Mean nearest-neighbour distance and density for crystals of 5 elements

Calculated values of mean nearest-neighbour distance and density are reported here for 12 crystals of 5 elements. They were obtained with MACE at the MACE-MPA-0+D3(BJ) level. The mean atomic mass listed in the table is not a calculated quantity but follows directly from the chemical formula.

```
crystal	structure	mean nearest-neighbour distance (Å)	mean atomic mass (u)	density (g/cm³)
BaSrZrHfO6	P2/m	2.22	59.1	6.77
Bi4Sb4TeSe5S6	Pm	2.82	101.9	6.38
In2Tl2CdAs4Se	R3m	2.66	112.9	6.37
Sr3HfTiSnO9	Amm2	2.13	50.1	6.32
SrLaNbZnO6	F-43m	2.16	48.1	6.17
BaSrZrSnO6	Pmm2	2.22	53.1	6.11
KLaZrSnO6	P-42c	2.18	48.4	5.87
BaSrZrTiO6	Pmmm	2.17	46.0	5.61
ZnAg2SiSO3	Pc	1.94	48.7	5.58
HfSiGe2N4O2	P1	1.76	44.0	5.08
Sc2TaNbN4O2	Amm2	1.94	45.2	4.63
NaZnCO3F	P-6m2	1.65	23.9	3.38
```

Bi4Sb4TeSe5S6 shows the largest mean nearest-neighbour distance of all entries, 2.82 Å. At the other end of the range lies NaZnCO3F, with 1.65 Å. Crystals with a higher mean atomic mass generally also have a larger mean nearest-neighbour distance, although the trend is not without exceptions. ZnAg2SiSO3 and BaSrZrTiO6 depart from this trend: ZnAg2SiSO3 has the higher mean atomic mass (48.7 u against 46.0 u), yet its mean nearest-neighbour distance is smaller (1.94 Å against 2.17 Å).